The volume per atom and density of states near the Fermi level of crystals of two elements

Here we compare 20 crystals of two elements. For each, the table gives the volume per atom and density of states near the Fermi level. These were calculated with r2SCAN+D3(BJ)+SOC, using the unnamed code.

| crystal | structure | volume per atom (Å³) | DOS within 0.2 eV of the Fermi level (states/eV per atom) |
|---|---|---|---|
| Mo3B2 | P4/mbm | 11.229 | 0.46 |
| Mo2C | Pnnm | 12.261 | 0.54 |
| W2C | Pnnm | 12.306 | 0.47 |
| Nb3B2 | P4/mbm | 12.516 | 0.27 |
| Nb2C | Pnnm | 13.831 | 0.39 |
| Al7Ru | Cmmm | 14.752 | 0.45 |
| Al7Ir | Cmmm | 14.792 | 0.31 |
| Al7Cu | Cmmm | 15.059 | 0.32 |
| Ti3Si | Pmmn | 15.118 | 0.66 |
| PtSi2 | Pnnm | 15.716 | 0.30 |
| InPt3 | Cu3Au type | 15.924 | 0.68 |
| Hf2C | R-3m | 16.089 | 0.59 |
| Ti3Al | Pmmn | 16.295 | 0.81 |
| NbMo | Cmmm | 16.416 | 0.58 |
| TaMo | Cmmm | 16.456 | 0.67 |
| Zr2C | R-3m | 17.073 | 0.54 |
| PtGe2 | Pnnm | 17.375 | 0.33 |
| PtSn2 | Pnnm | 22.828 | 0.48 |
| AlSb | Cmcm | 24.032 | 0.38 |
| AuSn4 | Ccce | 24.844 | 0.39 |

The volume per atom is largest for AuSn4 (24.844 Å³). It is smallest for Mo3B2 (11.229 Å³). The density of states near the Fermi level and the volume per atom show no clear relation in this table. In PtSi2 15.716 Å³, PtGe2 17.375 Å³, PtSn2 22.828 Å³, one element moves down its group. At each step the volume per atom increases.